## Crystals of space group R-3m that contain sulfur and their band gaps

Below are 7 crystals of space group R-3m that contain sulfur. Their band gaps were calculated with LDA. The program was CP2K 2026.2. The atomic positions and cells had already been relaxed with r2SCAN. The column with the mean atomic mass needs no calculation. The formula determines it.

| crystal | band gap (eV) | mean atomic mass (u) |
|---|---|---|
| CsCrS2 | 0.9 | 62.3 |
| TiSn3S8 | 0.4 | 55.0 |
| Al2CdSO3 | 1.5 | 35.2 |
| SnSb2Te2S2 | 0.0 | 97.4 |
| Pb5Se2S3 | 0.3 | 129.0 |
| MgS2 | 0.7 | 29.5 |
| KCrS2 | 1.0 | 38.8 |

The largest band gap in the table belongs to Al2CdSO3, at 1.5 eV. The smallest belongs to SnSb2Te2S2, at 0.0 eV. The band gap and the mean atomic mass tend to move in opposite directions. There may be exceptions. An exception is KCrS2. Its band gap of 1.0 eV is larger than the 0.7 eV of MgS2. Its mean atomic mass of 38.8 u is higher than the 29.5 u of MgS2.